For 16 crystals of space group Imm2, mean nearest-neighbour distance, bulk modulus, shear modulus and formation energy were computed using PET-OMat-S in UPET 0.3.1, and the results are collected below.

```
crystal       mean nearest-neighbour distance (Å)  bulk modulus (GPa)  shear modulus (GPa)  formation energy (eV/atom)
TiNb3N4                                     2.211               299.8               201.87                     -1.2517
B3P2N                                       1.726               191.2               182.52                     -0.3811
TaNbP2                                      2.541               197.3               111.80                     -0.9538
Ta4Nb4P7C                                   2.460               195.4               109.91                     -0.8088
YScInN3                                     2.310               161.3                94.03                     -1.1260
YHfCo11                                     2.412               151.4                63.14                     -0.1223
GaFe2N3                                     1.861               180.2                62.81                     -0.0719
Lu3CoPt2Bi3                                 2.786                87.3                48.63                     -0.7773
CoNiPtSi6                                   2.347               163.3                42.92                     -0.4273
Ge9Sn                                       2.513                52.6                37.21                      0.0174
Al3GaSbAs3                                  2.511                58.7                35.80                     -0.3420
Ga3SbAs2                                    2.521                53.4                35.00                     -0.2523
Ga2In3Sb3As2                                2.700                43.5                23.41                     -0.1559
Hg3Te2Se                                    2.777                36.9                14.58                     -0.1681
Ca2MgCdPd                                   2.938                40.3                14.20                     -0.4530
Hg5TeSe3S                                   2.707                40.0                14.15                     -0.1636
```

A higher bulk modulus tends to come with a higher shear modulus in this set. Compare GaFe2N3 with YScInN3. The bulk modulus of GaFe2N3 is 180.2 GPa, that of YScInN3 161.3 GPa, and yet the shear modulus of GaFe2N3 (62.81 GPa) is lower than that of YScInN3 (94.03 GPa). Mean bulk modulus: 230.8 GPa for the 3 crystals that contain niobium, 96.9 GPa for all others. At 299.8 GPa, the bulk modulus of TiNb3N4 is the highest in the set, while Hg3Te2Se sits at the bottom with 36.9 GPa. Caution: being calculated does not mean a crystal can be made. Some in this list exist only on paper.